The table below gives the densities of 15 crystals of two elements, calculated with PBE in GPAW. Mean atomic masses are included for reference. They are fixed by the composition and do not come from the calculations.

```json
[
  {"crystal": "MgAl (P4/mmm)", "density (g/cm³)": 2.213, "mean atomic mass (u)": 26},
  {"crystal": "Ru3O8 (Cmmm)", "density (g/cm³)": 5.840, "mean atomic mass (u)": 39},
  {"crystal": "SrMg3 (P6_3/mmc)", "density (g/cm³)": 2.218, "mean atomic mass (u)": 40},
  {"crystal": "Si5Ge3 (Cmm2)", "density (g/cm³)": 3.432, "mean atomic mass (u)": 45},
  {"crystal": "V3Si (Pm-3n)", "density (g/cm³)": 5.744, "mean atomic mass (u)": 45},
  {"crystal": "In2O3 (Fdd2)", "density (g/cm³)": 7.254, "mean atomic mass (u)": 56},
  {"crystal": "Ni3Cu5 (P2/m)", "density (g/cm³)": 8.883, "mean atomic mass (u)": 62},
  {"crystal": "GaNi (CsCl type)", "density (g/cm³)": 8.559, "mean atomic mass (u)": 64},
  {"crystal": "NbCo3 (Cu3Au type)", "density (g/cm³)": 9.329, "mean atomic mass (u)": 67},
  {"crystal": "LaO (rock salt)", "density (g/cm³)": 7.456, "mean atomic mass (u)": 77},
  {"crystal": "Cd3As2 (Pn-3m)", "density (g/cm³)": 6.029, "mean atomic mass (u)": 97},
  {"crystal": "InCd (Cmmm)", "density (g/cm³)": 7.552, "mean atomic mass (u)": 114},
  {"crystal": "Pt2Ge3 (P-3m1)", "density (g/cm³)": 11.003, "mean atomic mass (u)": 122},
  {"crystal": "PtGe (P2_13)", "density (g/cm³)": 13.252, "mean atomic mass (u)": 134},
  {"crystal": "Hg2Pb (cubic Laves)", "density (g/cm³)": 12.233, "mean atomic mass (u)": 203}
]
```

The density ranges from 2.213 g/cm³ for MgAl up to 13.252 g/cm³ for PtGe. There is a general tendency for the density to be higher where the mean atomic mass is higher, although the pattern is not strict. An exception is Cd3As2 compared with Ni3Cu5: although the mean atomic mass of Cd3As2 is higher (97 u against 62 u), its density is lower (6.029 g/cm³ against 8.883 g/cm³). Volume per atom decides the comparison here. At 26.8 Å³ for Cd3As2 and 11.5 Å³ for Ni3Cu5, it more than offsets the heavier atoms of Cd3As2, which is why Cd3As2 is less dense. As a rule, volumes obtained with PBE are slightly above measured values, leaving densities slightly below them.